For 12 films with (010) faces we calculated ionisation energy and band gap with PBEsol, using VASP, and collected the results in the table. Structural relaxation was done beforehand, with PBE.

| crystal | crystal structure | film | ionisation energy (eV) | band gap (eV) |
|---|---|---|---|---|
| BaPSe3(010) | P2_1/c | 8.1 Å | 4.363 | 0.146 |
| AgBiS(010) | Pnma | 4.4 Å | 5.095 | 0.478 |
| Al2GaIn2As5(010) | Cm | 8.4 Å | 5.143 | 1.159 |
| Ga3AlAs4(010) | Cm | 8.1 Å | 5.302 | 1.375 |
| MgSiP2(010) | Pna2_1 | 12.1 Å | 5.625 | 1.640 |
| GaInS3(010) | Cm | 7.6 Å | 6.263 | 1.635 |
| Si2N2O(010) | Cmc2_1 | 11.1 Å | 6.614 | 3.046 |
| HfSiO4(010) | Cmmm | 13.1 Å | 7.227 | 1.522 |
| YTaO4(010) | P2/c | 16.6 Å | 7.565 | 4.069 |
| SnSiO4(010) | Cmmm | 6.5 Å | 7.572 | 1.522 |
| SiO2(010) | Pna2_1 | 7.1 Å | 8.088 | 3.465 |
| CaMgF4(010) | Cmmm | 7.1 Å | 8.549 | 5.970 |

The ionisation energy and the band gap tend to rise together: a higher ionisation energy usually comes with a larger band gap. SnSiO4(010) and Si2N2O(010) go against this. The ionisation energy is 7.572 eV for SnSiO4(010) and 6.614 eV for Si2N2O(010), while the band gap is 1.522 eV for SnSiO4(010) and 3.046 eV for Si2N2O(010), so SnSiO4(010) has the smaller band gap despite its higher ionisation energy.